# Point defects in crystals that contain arsenic: maximum atomic spin moment and gap between filled and empty levels

The table lists maximum atomic spin moment and gap between filled and empty levels for 8 point defects in crystals that contain arsenic. All values were calculated with HSE06 in VASP 6.6.1. The structures used here come from a relaxation with r2SCAN. That step came first.

| crystal | crystal structure | defect | max. spin moment of an atom (μB) | gap between filled and empty levels (eV) |
|---|---|---|---|---|
| Al3As2P | P3m1 | Fe-doped, cell of 24 atoms | 3.8 | 1.05 |
| ScAsO4 | I4_1/amd | 16.7% Si | 0.2 | 0.97 |
| AlGa2As3 | P3m1 | Fe-doped, cell of 24 atoms | 3.7 | 0.87 |
| NbAsO5 | P4/nmm | Mo-doped, cell of 28 atoms | 0.6 | 0.64 |
| InAs | zinc blende | Ti-doped, cell of 32 atoms | 0.9 | 0.31 |
| In5As4P | R3m | As vacancy (site 1 of 4), cell of 29 atoms | 0.1 | 0.00 |
| AlInAsP | P3m1 | Si-doped, cell of 36 atoms | 0.1 | 0.00 |
| AlAs | wurtzite | 5.56% Ge | 0.1 | 0.00 |

Where the maximum atomic spin moment is larger, the gap between filled and empty levels is mostly larger too. Ti-doped InAs and ScAsO4 with 16.7% Si break the trend. The maximum atomic spin moment is larger for Ti-doped InAs (0.9 μB) than for ScAsO4 with 16.7% Si (0.2 μB). The gap between filled and empty levels is smaller for Ti-doped InAs (0.31 eV) than for ScAsO4 with 16.7% Si (0.97 eV). The crystals that contain indium number 3. Their gap between filled and empty levels is 0.10 eV on average, against 0.71 eV for the others.